**Calculated densities of states near the Fermi level for crystals that contain tungsten**

For 9 crystals that contain tungsten, we calculated the densities of states near the Fermi level with PW91 in Quantum ESPRESSO, and the results are gathered in the table below. The crystal structures used here had been relaxed beforehand with PBE. The mean atomic mass is not a calculated result. It follows directly from the chemical formula.

| crystal | structure | DOS within 0.2 eV of the Fermi level (states/eV per atom) | mean atomic mass (u) |
|---|---|---|---|
| HfWSi2 | P4/mmm | 0.62 | 104.6 |
| TaNb2WGe4 | R3m | 0.57 | 105.1 |
| TaWMo2 | Cmm2 | 0.45 | 139.2 |
| NbW4 | R-3m | 0.41 | 165.7 |
| Nb2W2C3N | Fmm2 | 0.38 | 75.4 |
| TaNb2WC4 | R3m | 0.36 | 74.8 |
| ZrHfNb2WN5 | Imm2 | 0.35 | 70.9 |
| VWN2 | P6_3/mmc | 0.27 | 65.7 |
| WC | WC type | 0.15 | 97.9 |

For the density of states near the Fermi level, the two extremes are HfWSi2, at 0.62 states/eV per atom, and WC, at 0.15 states/eV per atom. There is a general tendency for the mean atomic mass to be higher in crystals whose density of states near the Fermi level is higher. An exception appears with HfWSi2 and NbW4. The mean atomic mass of HfWSi2 is lower (104.6 u, against 165.7 u for NbW4), even though HfWSi2 has the higher density of states near the Fermi level (0.62 states/eV per atom, against 0.41 states/eV per atom). We see the same kind of departure when comparing TaNb2WC4 with WC. Here TaNb2WC4 has the higher density of states near the Fermi level, 0.36 states/eV per atom as opposed to 0.15 states/eV per atom, and yet its mean atomic mass (74.8 u) is lower than that of WC (97.9 u). The 3 crystals that contain carbon have a mean density of states near the Fermi level of 0.30 states/eV per atom, while the others have a mean of 0.45 states/eV per atom.